The table lists the shear modulus and elastic constant C44 of 15 crystals that contain vanadium, which we calculate with PET-MAD-S 1.6 in UPET.

| crystal | shear modulus (GPa) | C44 (GPa) |
|---|---|---|
| TaVCN (P4/mmm) | 129.70 | 81.5 |
| NbVRuC (P-6m2) | 72.27 | 32.4 |
| NbV3Rh12 (Im-3m) | 137.38 | 172.2 |
| TaNb4VN6 (P-62m) | 204.94 | 199.7 |
| VMo2N3 (R32) | 147.75 | 132.1 |
| Ta2NbV3N6 (P-6) | 192.23 | 190.8 |
| V2GaC (R-3m) | 103.42 | 104.3 |
| HfTaV4 (R-3m) | 48.40 | 54.8 |
| ZrVCN (P4/mmm) | 149.71 | 125.0 |
| NbVCN (P3m1) | 171.95 | 139.7 |
| Ta3VC4 (Pm-3m) | 152.66 | 103.4 |
| Zr2VCN2 (P3m1) | 148.47 | 171.2 |
| NbVCO (P3m1) | 84.61 | 50.3 |
| Sr2VAlO6 (Fm-3m) | 126.82 | 149.1 |
| Sr2LuVO6 (P4/mmm) | 82.15 | 54.6 |

The table places TaNb4VN6 at the top in shear modulus, with 204.94 GPa, and HfTaV4 at the bottom, with 48.40 GPa. Crystals with a higher shear modulus mostly have a higher elastic constant C44 as well. Ta3VC4 and Sr2VAlO6 run against this tendency: Ta3VC4 has the higher shear modulus of the two (152.66 GPa against 126.82 GPa), yet its elastic constant C44, 103.4 GPa, is lower than that of Sr2VAlO6, 149.1 GPa.